For 13 crystals of space group P4/mmm that contain aluminium, the volume per atom, longitudinal speed of sound and elastic constant C13 were calculated with r2SCAN, using VASP 6.6.1. The results are given in the table below.

| crystal | volume per atom (Å³) | longitudinal speed of sound (km/s) | C13 (GPa) |
|---|---|---|---|
| MnAl2 | 16.27 | 7.071 | 28.51 |
| MgAl | 18.79 | 6.988 | 40.69 |
| ZrAl | 19.20 | 6.103 | 81.67 |
| HfAl | 18.54 | 4.811 | 84.86 |
| TiNbAl2 | 16.34 | 6.920 | 94.35 |
| Ba2TaAlO6 | 12.87 | 6.658 | 110.71 |
| ZrAlC2 | 11.69 | 8.226 | 122.18 |
| TaAlPb2O6 | 12.24 | 6.020 | 122.86 |
| Sc3AlN4 | 10.79 | 10.296 | 125.60 |
| Al4GaCo5 | 11.28 | 7.331 | 133.73 |
| Al4Ni3Ag | 12.79 | 6.275 | 136.20 |
| ScAlN2 | 10.05 | 10.754 | 139.70 |
| Al4GaIr5 | 13.52 | 5.303 | 193.80 |

Among these crystals, the elastic constant C13 of Al4GaIr5 is the highest, at 193.80 GPa. That of MnAl2 is the lowest, at 28.51 GPa. As a general tendency, the volume per atom is smaller where the elastic constant C13 is higher. One exception concerns Al4GaIr5 and ZrAlC2. The elastic constant C13 is higher for Al4GaIr5 (193.80 GPa) than for ZrAlC2 (122.18 GPa), while the volume per atom of Al4GaIr5, at 13.52 Å³, is larger than that of ZrAlC2, at 11.69 Å³.